Table of maximum gap near the Fermi level, substitution energy and distance to the site's neighbours for chlorine-doped crystals

Listed here are 16 chlorine-doped crystals with their maximum gap near the Fermi level, substitution energy and distance to the site's neighbours, as calculated with PBE in the unnamed code.

```
crystal      crystal structure                                                               defect  max. gap near the Fermi level (eV)  substitution energy (eV)  mean distance to neighbours (Å)
Al2P3H3O9               P6_3/m                                           Cl-doped, cell of 34 atoms                                 2.5                       4.5                             2.33
Mg4Zn3O7                  C2/m                                           Cl-doped, cell of 42 atoms                                 1.8                       4.6                             2.43
SrSnO3                    Imma                                           Cl-doped, cell of 40 atoms                                 1.2                       2.9                             2.51
YTaO4                     P2/c                                           Cl-doped, cell of 24 atoms                                 3.5                       5.2                             2.57
BaTiO3                    Cmm2  Cl-doped, +2.4% biaxial strain in the (110) plane, cell of 30 atoms                                 2.0                       3.0                             2.41
Ba2ScTaO6               P4/mmm                                           Cl-doped, cell of 40 atoms                                 1.5                       3.4                             2.46
Zr3Hf2S10                    –                                    Cl-doped, sheet, cell of 30 atoms                                 1.3                      -0.3                             2.73
Ba2ZrSnO6                Fm-3m                                           Cl-doped, cell of 40 atoms                                 3.0                       5.0                             2.42
Sc2GaInO6                   Cm                                           Cl-doped, cell of 30 atoms                                 2.4                       3.0                             2.23
Ga2S3                       Cc                                           Cl-doped, cell of 30 atoms                                 1.2                       0.6                             2.37
PbSe                 rock salt                                           Cl-doped, cell of 32 atoms                                 0.2                      -0.3                             3.21
SiGeO4                    Cmmm                                           Cl-doped, cell of 24 atoms                                 1.8                       6.8                             2.22
Zn3CdSeS3                   Cm  Cl-doped, +1.6% biaxial strain in the (001) plane, cell of 32 atoms                                 1.3                       1.0                             2.73
ZnSiO3                    C2/m                                           Cl-doped, cell of 30 atoms                                 2.5                       4.4                             2.36
LiF                  rock salt                                           Cl-doped, cell of 54 atoms                                 7.7                       3.4                             2.26
MgZnCd2S2O2               Amm2                                           Cl-doped, cell of 32 atoms                                 1.1                       0.2                             2.45
```

Averaged over the 4 crystals that contain sulfur, the substitution energy comes to 0.4 eV, against 3.8 eV for the rest. A larger maximum gap near the Fermi level mostly goes with a higher substitution energy in this table. Compare Cl-doped LiF and Cl-doped SiGeO4. Although the maximum gap near the Fermi level of Cl-doped LiF (7.7 eV) is larger than that of Cl-doped SiGeO4 (1.8 eV), the substitution energy of Cl-doped LiF (3.4 eV) is lower than that of Cl-doped SiGeO4 (6.8 eV). All defects here are neutral. Their energies refer to atoms exchanged with the pure elements.